# Calculated volume per atom and density for crystals of space group P3m1

This page collects calculated volume per atom and density for 16 crystals of space group P3m1. The calculations used AM05 in VASP. The mean atomic mass follows directly from each formula.

```
crystal      volume per atom (Å³)  density (g/cm³)  mean atomic mass (u)
AuPtSnBi                     22.6            13.22                 179.9
CdSn2Te2Se                   28.2             6.71                 114.0
InAuS2                       25.3             6.18                  94.0
AlCuTe2                      27.3             5.26                  86.4
Ta2NbMoP4                    15.0             9.30                  84.3
In2AsN                       21.4             6.19                  79.6
Ga2In4As3P3                  25.1             5.06                  76.4
Cd6SeS5                      25.7             4.93                  76.1
ZrHfN2                       11.5            10.72                  74.4
Al4Ni3Cu2Ir                  13.5             7.41                  60.3
TaSiC2                       12.1             8.02                  58.3
SrZnAl2As                    22.8             4.10                  56.4
ZrSi2Ge2C                    16.2             5.19                  50.8
GaAlN2                       10.9             4.75                  31.2
Al4GaBN6                      9.9             3.82                  22.7
B2PN                          8.7             3.19                  16.7
```

- Of all entries, CdSn2Te2Se has the largest volume per atom, 28.2 Å³. B2PN has the smallest one, 8.7 Å³.
- Where the volume per atom is larger, the mean atomic mass is usually higher too.
- Compare Cd6SeS5 (volume per atom 25.7 Å³, mean atomic mass 76.1 u) with AuPtSnBi (volume per atom 22.6 Å³, mean atomic mass 179.9 u). Here the crystal with the larger volume per atom has the lower mean atomic mass.
- Likewise, SrZnAl2As and Ta2NbMoP4 do not follow the tendency. The volume per atom is larger for SrZnAl2As (22.8 Å³) than for Ta2NbMoP4 (15.0 Å³). The mean atomic mass of SrZnAl2As is nonetheless lower (56.4 u vs. 84.3 u).